Calculated values of net spin moment per atom and work function for films that contain oxygen

For 6 films that contain oxygen, the table gives the net spin moment per atom and work function. The values come from calculations with RPBE, carried out in SIESTA. The crystal structures had been relaxed beforehand with a different method, PBEsol.

| crystal | crystal structure | film | net moment per atom (μB) | work function (eV) |
|---|---|---|---|---|
| Sr2NbRuO6(100) | I4/m | 11.1 Å | 0.100 | 3.546 |
| TiVO4(010) | Cmmm | 6.5 Å | 0.167 | 4.984 |
| VCr2O6(001) | P4_2/mnm | 4.3 Å | 0.556 | 4.337 |
| TiNbO4(100) | I-4m2 | 5.9 Å | 0.040 | 3.443 |
| NbVO4(100) | I-4m2 | 5.8 Å | 0.247 | 3.801 |
| VO2(100) | rutile | 11.3 Å | 0.333 | 5.537 |

Crystals with a larger work function tend to have a larger net spin moment per atom as well. One exception is TiVO4(010). Its work function of 4.984 eV exceeds the 4.337 eV of VCr2O6(001), but its net spin moment per atom (0.167 μB) is smaller than that of VCr2O6(001) (0.556 μB). Averaged over the 3 crystals that contain niobium, the net spin moment per atom is 0.129 μB. For the remaining crystals the mean is 0.352 μB.